## Minimum direct gap, ionisation energy and electron affinity for films that contain boron

The table below lists the minimum direct gap, ionisation energy and electron affinity of 10 films that contain boron, calculated with HSE06 in VASP 6.6.1. Geometries come from an earlier relaxation with r2SCAN.

| crystal | crystal structure | film | minimum direct gap (eV) | ionisation energy (eV) | electron affinity (eV) |
|---|---|---|---|---|---|
| CaPdBN(100) | P4/nmm | 9.3 Å | 0.46 | 3.110 | 2.834 |
| Ga2BAs3(11-20) | P3m1 | 5.8 Å | 0.88 | 5.469 | 4.765 |
| BSi2As(110) | I-42d | 3.6 Å | 1.08 | 5.114 | 4.385 |
| B2Te5(100) | I4/m | 7.6 Å | 1.54 | 5.379 | 3.850 |
| B3AsP2(11-20) | P3m1 | 8.1 Å | 1.61 | 6.026 | 4.719 |
| B5Sb2AsP2(11-20) | R3m | 3.4 Å | 2.07 | 5.884 | 3.861 |
| Ga4BSb2As3(11-20) | R3m | 4.0 Å | 2.15 | 5.521 | 3.558 |
| B5SbAs4(11-20) | R3m | 3.4 Å | 2.17 | 5.811 | 3.867 |
| B3P2N(100) | Imm2 | 6.0 Å | 2.27 | 6.100 | 4.245 |
| AlBN2(010) | Pmc2_1 | 10.1 Å | 3.38 | 6.026 | 2.703 |

On the whole, the minimum direct gap follows the ionisation energy, with a higher ionisation energy usually accompanied by a larger minimum direct gap. For B3AsP2(11-20) and B5SbAs4(11-20), the tendency is reversed. Although B3AsP2(11-20) has the higher ionisation energy (6.026 eV against 5.811 eV), its minimum direct gap of 1.61 eV is smaller than that of B5SbAs4(11-20), 2.17 eV. Of all entries, AlBN2(010) has the largest minimum direct gap (3.38 eV) and CaPdBN(100) the smallest (0.46 eV). For Ga2BAs3(11-20) and Ga4BSb2As3(11-20), the ionisation energy is nearly identical (5.469 eV, 5.521 eV), while the minimum direct gap is 0.88 eV and 2.15 eV respectively.